Crystals that contain mercury: minimum optical phonon frequency, volume per atom and maximum zone-centre phonon frequency without LO shift

For 9 crystals that contain mercury, the minimum optical phonon frequency, volume per atom and maximum zone-centre phonon frequency without LO shift were calculated at the revPBE+D3(BJ) level using CP2K. The results are collected in the following table. The mean atomic mass is not a result of the calculations. It follows directly from the chemical formula.

```
crystal	min. optical phonon at Γ (cm⁻¹)	volume per atom (Å³)	mean atomic mass (u)	max. phonon at Γ, no LO shift (cm⁻¹)
SrHgPBr (Pmm2)	45.9	28.46	99.8	320
LaHg2 (P6/mmm)	45.2	25.34	180.0	121
HgS (P3_221)	35.0	22.87	116.3	312
CdHgSeS (R3m)	18.9	27.06	106.0	263
Zn2Hg2SeS3 (P3m1)	17.4	22.98	88.4	334
Cd2HgSe2S (I-4m2)	16.9	27.48	102.6	258
Cd3Hg2SeS4 (R3m)	14.9	25.96	94.6	296
Cd2HgTe2Se (I-4m2)	11.9	32.37	126.6	176
CdHgTeSe (P3m1)	11.7	31.50	129.9	167
```

A higher mean atomic mass mostly goes with a lower maximum zone-centre phonon frequency without LO shift in this table. Compare HgS and Cd2HgSe2S: the mean atomic mass is 116.3 u for HgS and 102.6 u for Cd2HgSe2S, so HgS has the higher mean atomic mass. Its maximum zone-centre phonon frequency without LO shift, however, is higher: 312 cm⁻¹ against 258 cm⁻¹. Reading down the maximum zone-centre phonon frequency without LO shift column, the highest value is that of Zn2Hg2SeS3, 334 cm⁻¹, and the lowest value is that of LaHg2, 121 cm⁻¹.